### Table of defect formation energy, maximum shift of a host atom and maximum gap near the Fermi level for point defects in crystals that contain selenium

Here we look at 10 point defects in crystals that contain selenium. The table shows their defect formation energy, maximum shift of a host atom and maximum gap near the Fermi level. We calculated these values with PBEsol, using Quantum ESPRESSO.

```
crystal     crystal structure                                                                  defect  defect formation energy (eV)  max. shift of a host atom (Å)  max. gap near the Fermi level (eV)
Cr2CdSe4               spinel                                            Cd vacancy, cell of 27 atoms                           1.6                           0.11                               0.275
ZrHfSe4                     –                              Hf-on-Zr antisite, sheet, cell of 24 atoms                           0.0                           0.01                               0.424
Cd5Te4Se                  R3m                              Te vacancy (site 3 of 4), cell of 29 atoms                           2.5                           0.89                               0.479
Cd2TeSe                 P-4m2                                            Cd vacancy, cell of 31 atoms                           2.5                           0.39                               0.505
Pb2SeS                   R-3m                                            Pb vacancy, cell of 27 atoms                           2.3                           0.18                               0.512
ZnCu2SiSe4                I-4                       Zn-on-Cu antisite (site 2 of 2), cell of 32 atoms                           0.6                           0.07                               0.570
NbCu3Se2S2               Cmm2                              Cu vacancy (site 2 of 2), cell of 31 atoms                           1.2                           0.09                               1.392
BaSe                rock salt                                       Se interstitial, cell of 33 atoms                           5.4                           2.24                               1.607
BeSe              zinc blende                                       Se interstitial, cell of 55 atoms                           5.8                           1.15                               1.728
SrMgSe2                  R-3m  Mg vacancy, −1.5% biaxial strain in the (0001) plane, cell of 27 atoms                           5.0                           0.15                               2.271
```

The maximum shift of a host atom is largest for the Se interstitial in BaSe. Its value is 2.24 Å. The maximum shift of a host atom is smallest for the Hf-on-Zr antisite in ZrHfSe4. Its value is 0.01 Å. The maximum shift of a host atom and the defect formation energy tend to move together. Where the maximum shift of a host atom is larger, the defect formation energy is usually higher too. A few crystals may not follow this. The trend has exceptions, and the Te vacancy in Cd5Te4Se and the Mg vacancy in SrMgSe2 are one example. The Te vacancy in Cd5Te4Se has a larger maximum shift of a host atom than the Mg vacancy in SrMgSe2 (0.89 Å versus 0.15 Å). Still, the defect formation energy of the Te vacancy in Cd5Te4Se is lower (2.5 eV versus 5.0 eV).

All defects here are neutral. Their energies assume that atoms are exchanged with the pure elements.